For 9 crystals that contain oxygen, the table gives the density of states near the Fermi level and Fermi velocity as calculated with WC in GPAW 26.7.0. Before these calculations, the structures were relaxed with PBEsol. Unlike the other columns, the mean atomic mass is fixed by the chemical formula.

```json
[
  {"crystal": "NaInO", "structure": "P4/mmm", "mean atomic mass (u)": 51, "DOS within 0.2 eV of the Fermi level (states/eV per atom)": 0.23, "mean Fermi velocity (×10⁵ m/s)": 5.490},
  {"crystal": "InAuO", "structure": "P4/mmm", "mean atomic mass (u)": 109, "DOS within 0.2 eV of the Fermi level (states/eV per atom)": 0.34, "mean Fermi velocity (×10⁵ m/s)": 6.141},
  {"crystal": "InHgO2", "structure": "R-3m", "mean atomic mass (u)": 87, "DOS within 0.2 eV of the Fermi level (states/eV per atom)": 0.39, "mean Fermi velocity (×10⁵ m/s)": 3.478},
  {"crystal": "InHgO", "structure": "P4/mmm", "mean atomic mass (u)": 110, "DOS within 0.2 eV of the Fermi level (states/eV per atom)": 0.39, "mean Fermi velocity (×10⁵ m/s)": 7.055},
  {"crystal": "VAgSeO", "structure": "Pmm2", "mean atomic mass (u)": 63, "DOS within 0.2 eV of the Fermi level (states/eV per atom)": 0.47, "mean Fermi velocity (×10⁵ m/s)": 2.856},
  {"crystal": "TiSnO", "structure": "P3m1", "mean atomic mass (u)": 61, "DOS within 0.2 eV of the Fermi level (states/eV per atom)": 0.47, "mean Fermi velocity (×10⁵ m/s)": 4.015},
  {"crystal": "VAuSeO", "structure": "Pmm2", "mean atomic mass (u)": 86, "DOS within 0.2 eV of the Fermi level (states/eV per atom)": 0.59, "mean Fermi velocity (×10⁵ m/s)": 3.171},
  {"crystal": "LiNiO2", "structure": "R-3m", "mean atomic mass (u)": 24, "DOS within 0.2 eV of the Fermi level (states/eV per atom)": 0.59, "mean Fermi velocity (×10⁵ m/s)": 1.642},
  {"crystal": "CoPdSeO", "structure": "R3m", "mean atomic mass (u)": 65, "DOS within 0.2 eV of the Fermi level (states/eV per atom)": 0.66, "mean Fermi velocity (×10⁵ m/s)": 2.076}
]
```

Highest value of Fermi velocity: InHgO, 7.055 ×10⁵ m/s. Lowest value: LiNiO2, 1.642 ×10⁵ m/s. A higher Fermi velocity generally goes with a lower density of states near the Fermi level. InHgO and NaInO run against this tendency. InHgO has the higher Fermi velocity, 7.055 ×10⁵ m/s against 5.490 ×10⁵ m/s, but its density of states near the Fermi level, 0.39 states/eV per atom, is higher than the 0.23 states/eV per atom of NaInO. Mean Fermi velocity: 5.541 ×10⁵ m/s for the 4 crystals that contain indium, 2.752 ×10⁵ m/s for the rest.